## A table of volume per atom and Poisson's ratio for crystals with the fcc structure

Here are 12 crystals with the fcc structure, each with its volume per atom and Poisson's ratio as calculated with rev-vdW-DF2 in CP2K.

```
crystal,volume per atom (Å³),Poisson's ratio
Al,16.58,0.34
Au,17.55,0.43
Pd,15.15,0.38
Pt,15.47,0.39
Ag,17.48,0.36
Mn,10.69,0.31
Ti,17.03,0.36
Tc,14.37,0.30
Sr,54.40,0.25
Hf,22.19,0.30
Cu,11.93,0.34
Re,14.79,0.28
```

The Poisson's ratio is highest for Au (0.43) and lowest for Sr (0.25). In this set, the volume per atom and the Poisson's ratio seem to vary independently of each other.